The table below lists distance to the site's neighbours, density of states near the Fermi level and maximum atomic spin moment for 10 point defects in crystals that contain boron, calculated with PBEsol in the unnamed code.

```
crystal   crystal structure                      defect  mean distance to neighbours (Å)  DOS within 0.4 eV of the Fermi level (states/eV per atom)  max. spin moment of an atom (μB)
MnB2                 P6/mmm  Zn-doped, cell of 24 atoms                             2.28                                                        0.3                               2.4
CoNiB                  Ima2                    12.5% Mn                             2.45                                                        1.0                               2.3
MnIrB2P2                 P1   S-doped, cell of 36 atoms                             2.49                                                        0.4                               2.1
Co3NiB2                Cmmm  Fe-doped, cell of 36 atoms                             2.44                                                        0.9                               1.9
Fe2B                 I4/mcm                     6.25% C                             2.12                                                        0.9                               1.7
FeCoB2                I-4m2                    12.5% Cu                             2.18                                                        0.6                               1.4
Fe2NiB3                Cmcm                    12.5% Mn                             2.11                                                        0.6                               1.3
Co2B                 I4/mcm   P-doped, cell of 24 atoms                             2.19                                                        1.1                               1.0
Fe2MoB4                Immm  Nb-doped, cell of 35 atoms                             2.38                                                        0.5                               0.7
Mn2AlB2                Cmmm                      10% Pb                             2.51                                                        0.6                               0.5
```

Knowing the density of states near the Fermi level of a crystal here says little about its maximum atomic spin moment. Of all entries, P-doped Co2B shows the highest density of states near the Fermi level (1.1 states/eV per atom) and Zn-doped MnB2 the lowest (0.3 states/eV per atom). Averaged over the 3 crystals that contain manganese, the density of states near the Fermi level is 0.4 states/eV per atom. For the rest it is 0.8 states/eV per atom.